# Young's modulus and mean nearest-neighbour distance of crystals that contain copper from calculation

Calculations with PET-OMat-S+D3(BJ) in UPET 0.3.1 provided the Young's modulus and mean nearest-neighbour distance of the 19 crystals that contain copper listed here.

| crystal | structure | Young's modulus (GPa) | mean nearest-neighbour distance (Å) |
|---|---|---|---|
| MgCu2GeTe4 | I-42m | 48 | 2.5908 |
| ZnCdCu4Si2Se8 | Pm | 71 | 2.3515 |
| TaCu3SeS3 | R3m | 67 | 2.3302 |
| GaCuI4 | C2/m | 30 | 2.7464 |
| In2CuAsTe2 | I-4m2 | 52 | 2.6071 |
| MnCdCu4Si2Se8 | Pm | 63 | 2.3540 |
| TaCu3TeSe3 | R3m | 59 | 2.4468 |
| Ga2Cu2SeS3 | Pc | 87 | 2.2939 |
| Al2CuAgTe4 | I-42m | 46 | 2.5986 |
| In2Cu2TeSeS2 | P1 | 55 | 2.3885 |
| CdCu4HgSi2Se8 | Pm | 60 | 2.3689 |
| In4CuAgAs2Te4 | C222 | 47 | 2.6237 |
| TaCu3Te3Se | R3m | 58 | 2.4883 |
| ZnCu2GeSe4 | I-4 | 72 | 2.3969 |
| ZnAlCuSe3 | Cm | 71 | 2.3874 |
| In4Cu4TeSe3S4 | P1 | 57 | 2.3779 |
| CuInS2 | P-4m2 | 65 | 2.3422 |
| ScZnCdCuS4 | I-4 | 45 | 2.3526 |
| AlGaCu2Te4 | I-4 | 62 | 2.5741 |

In general, the mean nearest-neighbour distance is smaller where the Young's modulus is higher. AlGaCu2Te4 and ScZnCdCuS4 run against this tendency. The Young's modulus is 62 GPa for AlGaCu2Te4 and 45 GPa for ScZnCdCuS4, but the mean nearest-neighbour distance of AlGaCu2Te4, 2.5741 Å, is larger than that of ScZnCdCuS4, 2.3526 Å. A mean Young's modulus of 65 GPa is found for the 11 crystals that contain selenium, against 49 GPa for the remaining ones. In this set, GaCuI4 has the lowest Young's modulus, 30 GPa, and Ga2Cu2SeS3 the highest, 87 GPa.